A table of crystals that contain ruthenium with their volume per atom, density and formation energy

Let us work through a set of 18 crystals that contain ruthenium. Their volume per atom, density and formation energy were calculated with GPAW 26.7.0 at the r2SCAN level and are listed below. The mean atomic mass listed here follows from the formula and does not depend on the calculations.

| crystal | structure | volume per atom (Å³) | density (g/cm³) | mean atomic mass (u) | formation energy (eV/atom) |
|---|---|---|---|---|---|
| TiRuO3 | R3c | 10.24 | 6.389 | 39 | -2.214 |
| RuP4 | P2_1/c | 15.54 | 4.808 | 45 | -0.508 |
| Al4CuRu | R-3m | 16.36 | 4.610 | 45 | -0.288 |
| Sr2ZrRuO6 | P4/mmm | 13.22 | 5.824 | 46 | -2.778 |
| Al2Ru | I4/mmm | 13.79 | 6.225 | 52 | -0.742 |
| TiAlNiRu | P4mm | 13.34 | 7.303 | 59 | -0.708 |
| Al2Ru3 | P-6m2 | 15.47 | 7.667 | 71 | -0.102 |
| NiRuGe2 | Pmn2_1 | 14.07 | 8.999 | 76 | -0.304 |
| HfNbRu4Si4 | P4/mmm | 15.19 | 8.617 | 79 | -0.589 |
| Ru4AsP | P4mm | 14.20 | 9.941 | 85 | -0.126 |
| TiNbRu2 | Heusler | 15.15 | 9.397 | 86 | -0.534 |
| TiRu2Mo | P4/mmm | 14.56 | 9.862 | 86 | -0.306 |
| RuGe | NiAs type | 15.35 | 9.394 | 87 | -0.155 |
| Ru3Ge2 | P-6m2 | 15.47 | 9.626 | 90 | 0.074 |
| PtRuSiGe | P2_1 | 14.07 | 11.706 | 99 | -0.383 |
| Nb2Ru9Mo | P4/mmm | 14.39 | 11.458 | 99 | -0.110 |
| Ti3Ta2Ru5 | P2/m | 15.00 | 11.193 | 101 | -0.653 |
| TaRu | CsCl type | 15.81 | 14.806 | 141 | -0.303 |

Comparing the columns, crystals with a higher mean atomic mass mostly have a higher density as well. An exception appears with RuGe and Ru4AsP. Although RuGe has the higher mean atomic mass (87 u against 85 u), its density of 9.394 g/cm³ is lower than the 9.941 g/cm³ of Ru4AsP. With a volume per atom of 15.35 Å³ against 14.20 Å³ for Ru4AsP, the roomier structure of RuGe makes it the less dense crystal, even though its atoms are heavier. If we pick out the 4 crystals that contain aluminium, their mean density is 6.451 g/cm³, compared with 9.430 g/cm³ for the remaining ones. Reading down the density column, TaRu has the highest value at 14.806 g/cm³, and Al4CuRu has the lowest at 4.610 g/cm³.